Density, formation energy and mean nearest-neighbour distance of crystals that contain tantalum

Each row is one of 13 crystals that contain tantalum, with its calculated density, formation energy and mean nearest-neighbour distance. The method was TM, and the program was VASP 6.6.1.

```
crystal      structure  density (g/cm³)  formation energy (eV/atom)  mean nearest-neighbour distance (Å)
TaInO4            P2/c              8.2                       -2.45                                 1.97
YTaN2         P6_3/mmc             10.3                       -1.56                                 2.27
TaCo2      cubic Laves             13.4                       -0.21                                 2.49
TiTaSi4           Amm2              6.7                       -0.59                                 2.50
TaNbCo4           Pmma             11.4                       -0.18                                 2.48
Ta3VC4           Pm-3m             12.6                       -0.63                                 2.20
TaMoN2           P-6m2             12.1                       -0.78                                 2.20
TaPd2           I4/mmm             13.9                       -0.41                                 2.73
Ta2VN3             R32             12.4                       -1.25                                 2.17
ZrTa3C4          Pm-3m             12.4                       -0.78                                 2.25
Ta3WC4           Pm-3m             14.8                       -0.48                                 2.21
Ta2WMoC4          Pmm2             13.2                       -0.25                                 2.22
TaNbIn2O8           P2              7.2                       -2.41                                 1.96
```

The formation energy ranges from -2.45 eV/atom for TaInO4 to -0.18 eV/atom for TaNbCo4. Crystals with a larger mean nearest-neighbour distance tend to have a higher formation energy. Exceptions exist. Take YTaN2: its mean nearest-neighbour distance, 2.27 Å, is larger than that of Ta3VC4, 2.20 Å. Yet its formation energy, -1.56 eV/atom, is lower than that of Ta3VC4, -0.63 eV/atom.